**Films with (100) faces: band gap, ionisation energy and electron affinity**

We use VASP 6.6.1 with PBEsol to calculate the band gap, ionisation energy and electron affinity of 8 films with (100) faces. The table shows the results. The calculations use crystal structures that we relax beforehand with r2SCAN.

```
crystal        crystal structure    film  band gap (eV)  ionisation energy (eV)  electron affinity (eV)
HfGeO4(100)                 Cmmm   9.7 Å            0.8                    7.68                    6.93
BaZrO3(100)               I4/mcm  11.9 Å            3.5                    5.98                    2.47
Cs2PdI6(100)              I4/mmm  18.5 Å            0.5                    5.89                    5.35
Pb7SeS6(100)                C2/m   8.6 Å            0.6                    4.66                    4.02
P3N5(100)                   Imm2   5.2 Å            1.8                    6.75                    4.95
Sr2MgWO6(100)               I4/m  11.0 Å            1.8                    5.44                    3.61
HfSnO4(100)                 Cmmm  13.4 Å            1.5                    7.50                    6.01
Cd3Se2S(100)               I-4m2   4.3 Å            1.9                    5.78                    3.88
```

Crystals with a larger electron affinity tend to have a smaller band gap. HfGeO4(100) does not follow this trend. Its electron affinity is larger than that of Cs2PdI6(100) (6.93 eV against 5.35 eV), but its band gap is larger (0.8 eV against 0.5 eV). We find a further exception in HfSnO4(100) and Pb7SeS6(100). Although HfSnO4(100) has the larger electron affinity (6.01 eV for HfSnO4(100), 4.02 eV for Pb7SeS6(100)), its band gap of 1.5 eV is larger than the 0.6 eV of Pb7SeS6(100). BaZrO3(100) has the largest band gap in the table (3.5 eV), and Cs2PdI6(100) has the smallest band gap (0.5 eV).